**Ionisation energy, minimum direct gap and electron affinity for a set of films with (100) faces**

Set out below are the ionisation energy, minimum direct gap and electron affinity of 12 films with (100) faces. Every value was calculated with CP2K 2026.2, using PBE+D4. Structural relaxation had been carried out in advance with PBE.

```
crystal,crystal structure,film,ionisation energy (eV),minimum direct gap (eV),electron affinity (eV)
In2SbAs(100),Pmn2_1,6.8 Å,4.69,0.445,4.2
Sr4As2O(100),I4/mmm,4.9 Å,2.68,0.845,1.8
BiSb2I2Br(100),P2_1,8.7 Å,5.35,1.190,4.2
Ga5As2P3(100),I-4m2,7.9 Å,5.20,1.357,4.0
Al3AsN2(100),–,"10 Å, As at the surface",5.19,1.381,3.9
NaAuO2(100),C2/m,6.0 Å,5.72,1.431,4.6
Cd5Te2S3(100),I-4m2,4.4 Å,5.24,1.476,3.8
Cd3Br4F2(100),I4/mmm,4.1 Å,6.57,1.645,4.9
LuInO3(100),C2/m,17.5 Å,6.18,1.975,4.3
Ga2O3(100),C2/m,6.1 Å,7.15,2.043,5.1
Zn5Se3S2(100),I-4m2,4.0 Å,5.75,2.599,3.2
CsRbGa2S4(100),C2,14.1 Å,4.80,2.610,2.2
```

The ionisation energy is highest for Ga2O3(100), with 7.15 eV, and lowest for Sr4As2O(100), with 2.68 eV. In most cases, the crystal with the larger electron affinity of a given pair is also the one with the higher ionisation energy. Compare In2SbAs(100) with Zn5Se3S2(100): the electron affinity is larger for In2SbAs(100) (4.2 eV, against 3.2 eV), whereas the ionisation energy is lower (4.69 eV, against 5.75 eV). A mean ionisation energy of 4.44 eV is found for the 4 crystals that contain arsenic, and one of 5.84 eV for the remaining crystals.